Calculation of density of states near the Fermi level and Drude plasma energy for crystals of three elements

In the table, calculated values of the density of states near the Fermi level and Drude plasma energy are given for 9 crystals of three elements. The calculations were performed with the unnamed plane-wave code at the r2SCAN+rVV10 level. The crystal structures had been relaxed beforehand with PBEsol.

```
crystal	DOS within 0.2 eV of the Fermi level (states/eV per atom)	Drude plasma energy (eV)
Al3AsN2 (P3m1)	0.19	4.364
InNi3N (Pm-3m)	0.31	3.063
LaAu2B2 (I4/mmm)	0.30	4.844
LaMo2B2 (I4/mmm)	0.24	4.098
In3AsN2 (P3m1)	0.15	2.308
MgNi3C (Pm-3m)	0.84	3.467
CdNi3N (Pm-3m)	0.58	3.572
LaCo2B2 (I4/mmm)	0.40	3.939
Ga3AsN2 (P3m1)	0.11	2.684
```

The Drude plasma energy ranges from 2.308 eV for In3AsN2 to 4.844 eV for LaAu2B2. The density of states near the Fermi level and the Drude plasma energy appear to be unrelated within this set. When the crystals are divided according to whether they contain lanthanum, mean Drude plasma energies of 4.294 eV (for the 3 that do) and 3.243 eV (for the others) are found.